Aluminium-doped crystals compared by distance to the site's neighbours and change in volume per atom

This table covers 10 aluminium-doped crystals. It shows distance to the site's neighbours and change in volume per atom. Each value is a SevenNet-l3i5 result from SevenNet 0.13.0.

```
crystal    crystal structure                                                             defect  mean distance to neighbours (Å)  change in volume (%)
Bi                      R-3m                                         Al-doped, cell of 32 atoms                            3.130                 −1.47
CaZn2Sb2               P-3m1                                         Al-doped, cell of 30 atoms                            2.729                  0.59
Zn2CdTe3              P6_3mc                                         Al-doped, cell of 36 atoms                            2.694                  0.11
FeCo2Ge              Heusler                                         Al-doped, cell of 32 atoms                            2.478                 −0.09
SiGe3                   Pmm2  Al-doped, −3% biaxial strain in the (100) plane, cell of 64 atoms                            2.443                  0.07
GaIn3P4                 Amm2                                         Al-doped, cell of 32 atoms                            2.429                 −0.01
Zn4CdTeS4                R3m                                         Al-doped, cell of 30 atoms                            2.419                  0.05
CaSiSnO5                C2/c                                         Al-doped, cell of 32 atoms                            1.945                 −2.63
ZnGa2O4               spinel                                         Al-doped, cell of 28 atoms                            1.853                  0.39
MgZnO2            I2_12_12_1  Al-doped, −1% biaxial strain in the (100) plane, cell of 32 atoms                            1.810                 −0.79
```

At the top of the range is Al-doped CaZn2Sb2, with the largest change in volume per atom: 0.59 %. At the bottom is Al-doped CaSiSnO5, with −2.63 %. Distance to the site's neighbours and change in volume per atom do not follow each other in any clear way in this set. Of the crystals listed, 3 contain oxygen. On average their change in volume per atom is −1.01 %, against −0.11 % for the rest.